### Calculated bulk modulus, formation energy and shear modulus for crystals of space group P2_1

The bulk modulus, formation energy and shear modulus of 12 crystals of space group P2_1 follow. They were calculated with UPET, using PET-MAD-S 1.6.

\begin{tabular}{lrrr}
\hline
crystal & bulk modulus (GPa) & formation energy (eV/atom) & shear modulus (GPa) \\
\hline
LiAgGeS3 & 42.0 & -0.6887 & 15 \\
In4TeS3 & 26.4 & -0.6125 & 17 \\
Ge5Pb & 48.1 & 0.2517 & 28 \\
Zr2Se3S & 64.8 & -1.5398 & 30 \\
Al2GaInSbAs3 & 59.9 & -0.4158 & 33 \\
GePb3C2 & 64.0 & 1.1141 & 34 \\
SiGe5 & 60.1 & 0.2219 & 45 \\
PdRuSiGe & 181.1 & -0.4545 & 74 \\
Zr2HfTiSi4 & 134.4 & -0.8941 & 91 \\
Ru2PS2Br & 146.2 & -0.5092 & 101 \\
ZrHfTi2N2 & 178.4 & -1.4000 & 111 \\
W2Mo2BP & 262.2 & -0.1054 & 130 \\
\hline
\end{tabular}

The bulk modulus does not predict the formation energy here. No clear tendency is visible. GePb3C2 has the highest formation energy in the table, 1.1141 eV/atom. Zr2Se3S has the lowest formation energy, -1.5398 eV/atom.